## Films that contain sulfur and their surface energy, ionisation energy and minimum direct gap

We used the unnamed code with r2SCAN+rVV10 to calculate the surface energy, ionisation energy and minimum direct gap of 6 films that contain sulfur. The table shows the values.

| crystal | crystal structure | film | surface energy (J/m²) | ionisation energy (eV) | minimum direct gap (eV) |
|---|---|---|---|---|---|
| ZnS(11-20) | wurtzite | 5.8 Å | 0.667 | 6.47 | 3.3 |
| Pb3SeS2(010) | Immm | 12.0 Å | 0.317 | 4.62 | 1.5 |
| MgCdS2(11-20) | P3m1 | 12.2 Å | 0.631 | 6.52 | 2.8 |
| PbS(110) | rock salt | 18.8 Å | 0.587 | 4.37 | 0.3 |
| PdS2(010) | Pbca | 5.6 Å | 0.602 | 5.71 | 0.9 |
| Bi2SO2(100) | Pnnm | 7.6 Å | 0.736 | 5.10 | 2.1 |

The largest minimum direct gap in the table is that of ZnS(11-20), 3.3 eV. The smallest is that of PbS(110), 0.3 eV. Where the minimum direct gap is larger, the ionisation energy is usually higher too. An exception is ZnS(11-20). Its minimum direct gap is larger than that of MgCdS2(11-20) (3.3 eV against 2.8 eV), but its ionisation energy is lower: 6.47 eV against 6.52 eV.